## A table of density, heat capacity at 300 K and entropy at 298 K for elemental crystals

Here we present density, heat capacity at 300 K and entropy at 298 K for 12 elemental crystals, all calculated with r2SCAN in VASP.

```
crystal  structure  density (g/cm³)  isobaric heat capacity at 300 K (J/(K·mol of atoms))  entropy at 298 K (J/(K·mol of atoms))
Pb             fcc            11.03                                                  27.3                                     66
Pt             fcc            21.13                                                  25.9                                     42
Pd        P6_3/mmc            11.78                                                  25.9                                     38
Te          P3_121             5.87                                                  25.1                                     51
Ir            R-3m            22.26                                                  25.1                                     37
Rh            R-3m            12.38                                                  25.0                                     33
Rh        P6_3/mmc            12.39                                                  25.0                                     32
Re             hcp            21.03                                                  24.9                                     37
Rh             fcc            12.42                                                  24.8                                     32
Cu        P6_3/mmc             9.19                                                  24.3                                     32
Ru             hcp            12.44                                                  23.9                                     28
Ge         diamond             5.27                                                  23.1                                     31
```

In this set, the density spans 5.27 g/cm³ (Ge) to 22.26 g/cm³ (Ir). Across these crystals, the density gives little guide to the heat capacity at 300 K.